Table 1 gives calculated values of density, mean nearest-neighbour distance and minimum direct gap for 11 crystals of three elements. The calculations used WC and were run in Quantum ESPRESSO. The column of mean atomic masses is derived from the formulas, not from the calculations.

```
crystal               density (g/cm³)  mean nearest-neighbour distance (Å)  mean atomic mass (u)  minimum direct gap (eV)
VFeSb (half-Heusler)              8.1                                2.482                 76.18                    0.969
LiTaO3 (R3c)                      7.4                                1.948                 47.18                    3.742
LaYO3 (P3m1)                      6.3                                2.310                 55.16                    4.338
ZrSeO (half-Heusler)              5.9                                2.568                 62.06                    1.309
Ba3SeO2 (P-3m1)                   5.8                                2.872                 87.16                    1.639
La2Br3F3 (P-6)                    5.6                                2.702                 71.82                    3.644
ZrTiO4 (P-4m2)                    5.4                                1.986                 33.85                    2.446
Sr3SeO2 (P-3m1)                   5.0                                2.691                 62.30                    1.840
Ga3SbP2 (I-4m2)                   4.8                                2.423                 65.48                    0.409
Al2SbAs (P3m1)                    4.0                                2.526                 62.66                    0.384
GaAl3N4 (P-43m)                   4.0                                1.905                 25.84                    3.314
```

Crystals with a higher mean atomic mass tend to have a larger mean nearest-neighbour distance. One exception concerns VFeSb and Sr3SeO2. Of the two, VFeSb has the higher mean atomic mass, at 76.18 u compared with 62.30 u. Its mean nearest-neighbour distance of 2.482 Å is nevertheless smaller than the 2.691 Å found for Sr3SeO2. Ba3SeO2 shows the largest mean nearest-neighbour distance in the table, with 2.872 Å. GaAl3N4 lies at the other end, with 1.905 Å.